Crystals that contain hafnium: minimum direct gaps

For 21 crystals that contain hafnium, the table gives the minimum direct gaps. The calculations used LDA as implemented in FLEUR. Structural relaxation had been done with r2SCAN before these calculations. The mean atomic mass is not a calculated result. It follows from the formula.

<table>
<tr><th>crystal</th><th>structure</th><th>minimum direct gap (eV)</th><th>mean atomic mass (u)</th></tr>
<tr><td>BaZrHfPbO6</td><td>I-4</td><td>3.331</td><td>71.0</td></tr>
<tr><td>Hf3SiO8</td><td>Immm</td><td>2.636</td><td>57.6</td></tr>
<tr><td>HfO2</td><td>P4_2/nmc</td><td>4.618</td><td>70.2</td></tr>
<tr><td>ZrHf2O6</td><td>Immm</td><td>3.395</td><td>60.5</td></tr>
<tr><td>ZrHf3O8</td><td>Pm-3m</td><td>3.259</td><td>62.9</td></tr>
<tr><td>KLaHf2O6</td><td>P4/mmm</td><td>3.515</td><td>63.1</td></tr>
<tr><td>MgHfN2</td><td>I4_1/amd</td><td>0.626</td><td>57.7</td></tr>
<tr><td>HfZn2SiO6</td><td>P2_1/c</td><td>3.330</td><td>43.3</td></tr>
<tr><td>HfPbO3</td><td>cubic perovskite</td><td>2.365</td><td>86.7</td></tr>
<tr><td>BaSrHf2O6</td><td>Fm-3m</td><td>3.575</td><td>67.8</td></tr>
<tr><td>HfSnO3</td><td>cubic perovskite</td><td>1.719</td><td>69.0</td></tr>
<tr><td>BaSrHf2O6</td><td>P4/mmm</td><td>3.708</td><td>67.8</td></tr>
<tr><td>HfGeO4</td><td>Cmmm</td><td>1.536</td><td>52.5</td></tr>
<tr><td>Ba2HfTiO6</td><td>Fm-3m</td><td>2.389</td><td>59.7</td></tr>
<tr><td>HfGeO4</td><td>P-4m2</td><td>1.181</td><td>52.5</td></tr>
<tr><td>Ba3HfSn2O9</td><td>P-3m1</td><td>2.743</td><td>64.8</td></tr>
<tr><td>HfGeSn2O8</td><td>Cmm2</td><td>1.786</td><td>51.4</td></tr>
<tr><td>Hf3N4</td><td>I-43d</td><td>0.876</td><td>84.5</td></tr>
<tr><td>HfO2</td><td>fluorite</td><td>3.606</td><td>70.2</td></tr>
<tr><td>Sr2ZrHfO6</td><td>Fm-3m</td><td>3.414</td><td>54.1</td></tr>
<tr><td>Li2HfF6</td><td>P-31m</td><td>7.571</td><td>34.0</td></tr>
</table>

Of all entries, Li2HfF6 has the largest minimum direct gap (7.571 eV). MgHfN2 has the smallest (0.626 eV). Across the table, the mean atomic mass does not predict the minimum direct gap in any clear way.